# A table of maximum atomic spin moment and maximum gap near the Fermi level for point defects in crystals that contain aluminium

This table covers 7 point defects in crystals that contain aluminium. For each, it gives the maximum atomic spin moment and maximum gap near the Fermi level, calculated with HSE06@PBE in GPAW 26.7.0. All geometries had been optimized with PBEsol before this work.

| crystal | crystal structure | defect | max. spin moment of an atom (μB) | max. gap near the Fermi level (eV) |
|---|---|---|---|---|
| AlF3 | ReO3 type | F vacancy, cell of 31 atoms | 0.10 | 6.213 |
| Al2SeS | – | 7.14% Cd, sheet | 0.10 | 1.653 |
| TaNbAl2N4O2 | P1 | C-doped, cell of 30 atoms | 0.19 | 2.269 |
| AlN | wurtzite | N interstitial, cell of 37 atoms | 0.21 | 1.876 |
| LuAl3O6 | R3 | Ge-doped, cell of 40 atoms | 0.25 | 3.433 |
| Al2O3 | R-3c | 8.33% P | 0.29 | 1.865 |
| AlGa2InO6 | Cm | Ga vacancy (site 1 of 2), cell of 29 atoms | 0.35 | 2.008 |

Here, knowing the maximum atomic spin moment says little about the maximum gap near the Fermi level. The F vacancy in AlF3 has the largest maximum gap near the Fermi level, 6.213 eV. Al2SeS with 7.14% Cd has the smallest maximum gap near the Fermi level, 1.653 eV.